Calculations with PBEsol, run in VASP, supply the lattice parameter b and volume per atom of the 9 crystals of space group P2/m that contain nitrogen in the table.

| crystal | b (Å) | volume per atom (Å³) |
|---|---|---|
| V6CN5 | 2.889 | 8.52 |
| Sc2AlGaN4 | 3.056 | 10.12 |
| ZrWMo2N4 | 2.895 | 10.34 |
| Zr2HfTiN4 | 3.157 | 11.11 |
| ZrHf5N6 | 3.184 | 11.40 |
| Zr6HfTiN8 | 3.185 | 11.46 |
| Zr3Hf5N8 | 3.189 | 11.50 |
| Zr6CN5 | 3.236 | 11.97 |
| Na4ScNbN4 | 3.222 | 15.98 |

Of all entries, Na4ScNbN4 shows the largest volume per atom (15.98 Å³), while V6CN5 shows the smallest (8.52 Å³). As a rule, the crystals with the larger lattice parameter b also show the larger volume per atom. Compare Sc2AlGaN4 with ZrWMo2N4: the lattice parameter b of Sc2AlGaN4, 3.056 Å, exceeds that of ZrWMo2N4, 2.895 Å, yet the volume per atom of Sc2AlGaN4, 10.12 Å³, is smaller than the 10.34 Å³ of ZrWMo2N4.

Some of these crystals exist only on paper, and calculations of this kind do not show whether all of them can be made.